Results for crystals of space group Pm-3m that contain oxygen: band gap and lattice parameter a

For 7 crystals of space group Pm-3m that contain oxygen, the band gap and lattice parameter a were calculated with WC using GPAW 26.7.0 and are given below. Mean atomic masses follow from the composition and are not outputs of the calculations.

```
crystal  band gap (eV)  mean atomic mass (u)  a (Å)
Ba3PbO            0.00                127.04   5.44
Sr3PbO            0.00                 97.21   5.12
Rb3BrO            0.46                 70.46   5.46
Ca3PbO            0.00                 68.69   4.81
K3BrO             0.99                 42.64   5.17
Mg3ZnO4           2.22                 25.29   4.23
Li3BrO            4.28                 23.34   3.97
```

The largest lattice parameter a belongs to Rb3BrO (5.46 Å), the smallest to Li3BrO (3.97 Å). Crystals with a higher mean atomic mass tend to have a larger lattice parameter a as well. Compared with Rb3BrO, Ba3PbO has a higher mean atomic mass, 127.04 u against 70.46 u, and nevertheless a smaller lattice parameter a, 5.44 Å against 5.46 Å. Along the series Ca3PbO 4.81 Å, Sr3PbO 5.12 Å, Ba3PbO 5.44 Å, where one element moves down its group, the lattice parameter a rises at each step.